**Calculated mean nearest-neighbour distance and maximum atomic spin moment for crystals that contain phosphorus**

We consider 9 crystals that contain phosphorus. Their mean nearest-neighbour distance and maximum atomic spin moment were calculated with the unnamed plane-wave code at the PBEsol level and are listed below.

```
crystal              mean nearest-neighbour distance (Å)  max. spin moment of an atom (μB)
Ba2MoSnP4O16 (C2/m)                               1.6779                             1.033
VMn2PO7 (Cm)                                      1.6944                             3.781
Mn3PO7 (R3m)                                      1.7079                             3.116
VPF (Cmmm)                                        2.1150                             1.592
MnFeP2 (Pmn2_1)                                   2.2197                             0.725
MnFeP2 (Cc)                                       2.2214                             1.129
Fe3P (I-4)                                        2.2303                             2.050
MnCo2WP2 (Pmn2_1)                                 2.2592                             2.539
Cr5P4I4 (P3m1)                                    2.4487                             2.464
```

The largest maximum atomic spin moment is found for VMn2PO7 and the smallest for MnFeP2 (Pmn2_1). In this table, the maximum atomic spin moment and the mean nearest-neighbour distance show no clear relation. For the 3 crystals that contain iron, the maximum atomic spin moment averages 1.301 μB, against 2.421 μB for the other crystals.

These calculations do not determine whether every crystal listed can be made. Several exist only on paper.